### Calculated distance to the site's neighbours and change in volume per atom for point defects in crystals that contain sulfur

We look at 9 point defects in crystals that contain sulfur in this table. The distance to the site's neighbours and change in volume per atom were calculated with SevenNet-0, using SevenNet.

| crystal | crystal structure | defect | mean distance to neighbours (Å) | change in volume (%) |
|---|---|---|---|---|
| MnSO4 | Cmcm | 4.17% N | 1.557 | −1.029 |
| ZnS | zinc blende | O-doped, cell of 32 atoms | 2.095 | −2.779 |
| Sn2TeS3 | Ima2 | 12.5% Bi | 2.952 | 3.423 |
| Cd2SeS | P-4m2 | Br-doped, cell of 32 atoms | 2.903 | 0.601 |
| ReTeS | F-43m | 25% As | 2.479 | 0.115 |
| Cd5Se2S3 | R3m | 12.5% Sb | 2.765 | 1.162 |
| NaBiSeS | R3m | Sr-doped, cell of 28 atoms | 3.034 | 1.464 |
| CdS | wurtzite | Se-doped, cell of 36 atoms | 2.664 | 0.755 |
| AlAgS2 | P3m1 | Sc-doped, cell of 36 atoms | 2.581 | 1.402 |

The largest change in volume per atom belongs to Sn2TeS3 with 12.5% Bi (3.423 %). The smallest change in volume per atom belongs to O-doped ZnS (−2.779 %). In most cases a larger distance to the site's neighbours goes with a larger change in volume per atom. Br-doped Cd2SeS and Sc-doped AlAgS2 break the pattern. Br-doped Cd2SeS has the larger distance to the site's neighbours, at 2.903 Å against 2.581 Å. Its change in volume per atom, 0.601 %, is smaller than the 1.402 % of Sc-doped AlAgS2. Compare Sn2TeS3 with 12.5% Bi with Br-doped Cd2SeS. The distance to the site's neighbours is almost equal (2.952 Å and 2.903 Å). The change in volume per atom is not: 3.423 % for Sn2TeS3 with 12.5% Bi, 0.601 % for Br-doped Cd2SeS.